Listed here are 18 films that contain indium with their ionisation energy and electron affinity, as calculated with PBEsol in VASP 6.6.1.

```
crystal             crystal structure                    film  ionisation energy (eV)  electron affinity (eV)
GaIn2P3(100)                    I-4m2                   8.1 Å                    5.19                   4.078
LiInSe2(110)                    I-42d                   4.2 Å                    5.99                   3.700
Al2In3P5(100)                   I-4m2                   8.1 Å                    5.32                   4.174
AlGa2In2P5(010)                  Imm2                   4.0 Å                    5.41                   3.805
ScInO3(11-20)                     R3m                   6.8 Å                    6.15                   3.816
In2CS(11-20)                     P3m1                   7.6 Å                    4.96                   4.469
Al2InSb3(11-20)                  P3m1                   8.9 Å                    4.80                   4.101
InN(10-10)                   wurtzite                  12.3 Å                    5.20                   4.980
InAgO2(11-20)                    R-3m                   8.2 Å                    5.08                   4.621
ScAlInN3(010)                    Imm2                   4.5 Å                    4.37                   3.044
GaInBP3(11-20)                   P3m1                   3.7 Å                    5.52                   3.906
Al3GaIn2As3P3(010)                 Cm                  12.1 Å                    5.26                   4.198
GaInAsN(11-20)                      –  7 Å, As at the surface                    4.55                   4.368
In4Te3O3(010)                      Cm                   6.3 Å                    5.50                   4.881
In6PN5(10-10)                    P31m                  16.4 Å                    5.04                   4.769
NaInTeSe(100)                    C2/m                   8.0 Å                    5.79                   3.977
InP(110)                  zinc blende                  14.5 Å                    5.18                   4.173
Sc4AlInN6(010)                   C2/m                  14.1 Å                    3.46                   2.956
```

Knowing the ionisation energy of a crystal in this table tells little about its electron affinity. Of the crystals listed, InN(10-10) has the largest electron affinity, 4.980 eV, and Sc4AlInN6(010) the smallest, 2.956 eV. A near match in ionisation energy (5.52 eV for GaInBP3(11-20), 5.50 eV for In4Te3O3(010)) does not bring a match in electron affinity, which is 3.906 eV and 4.881 eV respectively.